We ran RPBE calculations in SIESTA on 7 films that contain molybdenum and collected their density of states near the Fermi level and work function in the table below. Before these calculations, all structures had been relaxed with PBE.

```
crystal       crystal structure    film  DOS within 0.2 eV of the Fermi level (states/eV per atom)  work function (eV)
TaWMo(110)                 Fmm2   3.9 Å                                                       1.21                 3.7
MoP(11-20)              WC type  14.6 Å                                                       0.71                 4.2
CoMo2S4(100)               C2/m  11.3 Å                                                       0.59                 3.2
Co3Mo(10-10)           P6_3/mmc   8.8 Å                                                       0.91                 4.0
TiMoC(11-20)               P3m1   7.5 Å                                                       0.77                 2.9
NbMo(110)             CsCl type  11.4 Å                                                       0.84                 4.0
WMo6(001)                  C2/m  15.7 Å                                                       0.78                 3.1
```

The largest work function belongs to MoP(11-20), with 4.2 eV, and the smallest work function to TiMoC(11-20), with 2.9 eV. As far as this table goes, the work function and the density of states near the Fermi level are not related in any obvious way.